Calculated maximum atomic spin moments for crystals that contain fluorine

For 11 crystals that contain fluorine, the maximum atomic spin moments were calculated with r2SCAN using VASP, and the results are collected in the table below. Note on method: the structures were relaxed with PBE+U ahead of, and independently of, the calculations reported here. The mean atomic mass is not a calculated result but follows directly from the chemical formula.

\begin{tabular}{lrr}
\hline
crystal & mean atomic mass (u) & max. spin moment of an atom (μB) \\
\hline
TiMnTlF7 (Cmcm) & 44.02 & 4.62 \\
Na2InFeF7 (Imma) & 31.78 & 3.68 \\
Li6Mn2GeF18 (P321) & 20.97 & 2.82 \\
CsK2MnF7 (P4/mbm) & 36.28 & 2.82 \\
LiCoRhF6 (P4\_2nm) & 31.42 & 2.76 \\
CoAuSnF7 (Cmcm) & 50.76 & 2.76 \\
CsK2CoF5 (P4/mbm) & 40.56 & 2.70 \\
VAg5F8 (C2/m) & 53.02 & 1.86 \\
CsZn3NiF9 (P-6c2) & 39.91 & 1.77 \\
Li2VF6 (P4\_2/mnm) & 19.87 & 0.97 \\
Rb2LiNi3F12 (C2/m) & 32.33 & 0.92 \\
\hline
\end{tabular}

The maximum atomic spin moment ranges from 0.92 μB for Rb2LiNi3F12 up to 4.62 μB for TiMnTlF7. There is no evident trend linking the mean atomic mass to the maximum atomic spin moment across these entries. The 3 crystals that contain manganese have a mean maximum atomic spin moment of 3.42 μB, against 2.18 μB for the rest.